Here we compare minimum direct gaps for 13 crystals that contain silicon. The values come from calculations with PBEsol, run in SIESTA 5.4.2. Each crystal structure was first relaxed with r2SCAN, then used in these calculations. The calculations do not give the mean atomic mass. It follows directly from the formula.

<table>
<tr><th>crystal</th><th>mean atomic mass (u)</th><th>minimum direct gap (eV)</th></tr>
<tr><td>Sr2HfSiO6 (Fm-3m)</td><td>47.8</td><td>4.170</td></tr>
<tr><td>K3SiBr7 (P4/mbm)</td><td>64.1</td><td>1.843</td></tr>
<tr><td>Si6Ge3Sn3N16 (P1)</td><td>34.5</td><td>2.706</td></tr>
<tr><td>SiO2 (Cmcm)</td><td>20.0</td><td>6.305</td></tr>
<tr><td>Si11Ge (C2)</td><td>31.8</td><td>0.556</td></tr>
<tr><td>HfSi4C5 (R3m)</td><td>35.1</td><td>1.085</td></tr>
<tr><td>HfSiO4 (I4_1md)</td><td>45.1</td><td>3.228</td></tr>
<tr><td>WSiGeO6 (P2)</td><td>42.3</td><td>0.708</td></tr>
<tr><td>Si10GeSn (Cm)</td><td>39.3</td><td>0.766</td></tr>
<tr><td>Mg2SiO4 (Pnma)</td><td>20.1</td><td>4.788</td></tr>
<tr><td>Si2GePbO8 (C2)</td><td>38.7</td><td>1.925</td></tr>
<tr><td>Ti5SiN8 (F-43m)</td><td>27.1</td><td>0.362</td></tr>
<tr><td>K3SiH7 (P4/mbm)</td><td>13.9</td><td>2.914</td></tr>
</table>

Minimum direct gap and mean atomic mass do not follow each other in any clear way in this set. SiO2 has the largest minimum direct gap in the table, at 6.305 eV. Ti5SiN8 has the smallest minimum direct gap, at 0.362 eV. Of the crystals listed, 6 contain oxygen. On average their minimum direct gap is 3.521 eV, against 1.462 eV for the rest.